## Crystals that contain tungsten: calculated density, minimum direct gap and volume per atom

The density, minimum direct gap and volume per atom shown in the table for 11 crystals that contain tungsten are not measured but computed, using r2SCAN+D3(BJ) as implemented in VASP.

<table>
<tr><th>crystal</th><th>structure</th><th>density (g/cm³)</th><th>minimum direct gap (eV)</th><th>volume per atom (Å³)</th></tr>
<tr><td>W2TeSe2S</td><td>Cm</td><td>8.931</td><td>1.36</td><td>21.235</td></tr>
<tr><td>WMoS4</td><td>P-6m2</td><td>6.304</td><td>1.58</td><td>17.912</td></tr>
<tr><td>WMoSe2S2</td><td>P-3m1</td><td>7.242</td><td>1.40</td><td>19.179</td></tr>
<tr><td>WSe3</td><td>P4/mbm</td><td>4.922</td><td>0.86</td><td>35.489</td></tr>
<tr><td>WMo3S8</td><td>Pmm2</td><td>5.632</td><td>1.66</td><td>17.890</td></tr>
<tr><td>W2Se3S</td><td>Pmc2_1</td><td>8.845</td><td>1.44</td><td>19.922</td></tr>
<tr><td>W2SeS3</td><td>P-6m2</td><td>8.086</td><td>1.14</td><td>18.578</td></tr>
<tr><td>W2Se3S</td><td>P-3m1</td><td>8.868</td><td>1.59</td><td>19.868</td></tr>
<tr><td>W3Se2S4</td><td>Cm</td><td>8.218</td><td>1.57</td><td>18.807</td></tr>
<tr><td>W3SeS5</td><td>Cm</td><td>7.918</td><td>1.91</td><td>18.426</td></tr>
<tr><td>W4Se7S</td><td>P3m1</td><td>9.045</td><td>1.12</td><td>20.197</td></tr>
</table>

The volume per atom ranges from 17.890 Å³ for WMo3S8 up to 35.489 Å³ for WSe3, so these two crystals mark the smallest and the largest volume per atom in the table. As a tendency, the crystals whose volume per atom is larger show a smaller minimum direct gap, even if a few do not fit. Compare W2Se3S (Pmc2_1) with W2SeS3: W2Se3S (Pmc2_1) has the larger volume per atom, 19.922 Å³ against 18.578 Å³, while its minimum direct gap of 1.44 eV is larger than the 1.14 eV of W2SeS3.